# Screening of point defects in crystals that contain tin by density of states near the Fermi level and outward shift of the neighbours

The table below lists the density of states near the Fermi level and outward shift of the neighbours of 16 point defects in crystals that contain tin, all calculated with PBE+D3(BJ) in the unnamed plane-wave code.

```
crystal,crystal structure,defect,DOS within 0.4 eV of the Fermi level (states/eV per atom),mean outward shift of neighbours (Å)
SnO,P4/nmm,"O vacancy, +1.2% biaxial strain in the (001) plane, cell of 31 atoms",0.05,-0.04
CuSn3O4,Pmm2,"O vacancy (next to 2 Cu and 2 Sn), cell of 31 atoms",0.17,-0.04
SiGe2SnSe4S4,Pm,"Sn-on-S antisite (next to 2 Ge and 1 Si), cell of 24 atoms",0.24,0.09
Pt2SnSe6,R-3,"Sn-on-Se antisite, cell of 36 atoms",0.24,0.02
NbSn2Se2S4,P3m1,"S-on-Se antisite (next to 3 Nb), cell of 36 atoms",0.26,-0.05
TaW2SnSe3S5,P3m1,"Se vacancy (next to 3 Ta), cell of 47 atoms",0.26,0.16
TaSn2S6,P-3m1,"Sn-on-S antisite (site 1 of 3), cell of 36 atoms",0.28,0.08
Sn2TeSeS2,P3m1,"Sn-on-Te antisite (site 2 of 2), cell of 36 atoms",0.29,0.04
TaSnS4,P2/m,"Ta-on-Sn antisite, cell of 24 atoms",0.30,-0.14
TaSnSe2S2,Pm,"S-on-Se antisite (next to 2 Sn and 1 Ta), cell of 24 atoms",0.32,-0.02
NbSnS4,P2/m,"S vacancy (next to 2 Nb and 1 Sn), cell of 23 atoms",0.34,0.38
PtSnTe4,P2/m,"Te vacancy (next to 2 Pt and 1 Sn), cell of 23 atoms",0.42,-0.12
ZrSnSe4,C2/m,"Zr vacancy, cell of 35 atoms",0.45,-0.13
HfNbSnS6,P3m1,"Hf vacancy, cell of 35 atoms",0.49,0.00
ZrTi2SnTe8,P2/m,"Ti-on-Te antisite (next to 2 Ti and 1 Zr), cell of 24 atoms",0.61,-0.09
TiSnTe4,P2/m,"Ti vacancy, cell of 23 atoms",0.64,0.04
```

There is no clear link between the density of states near the Fermi level and the outward shift of the neighbours in these results. Of all the crystals, 4 contain tellurium. Their mean density of states near the Fermi level is 0.49 states/eV per atom, against 0.28 states/eV per atom for the remaining ones.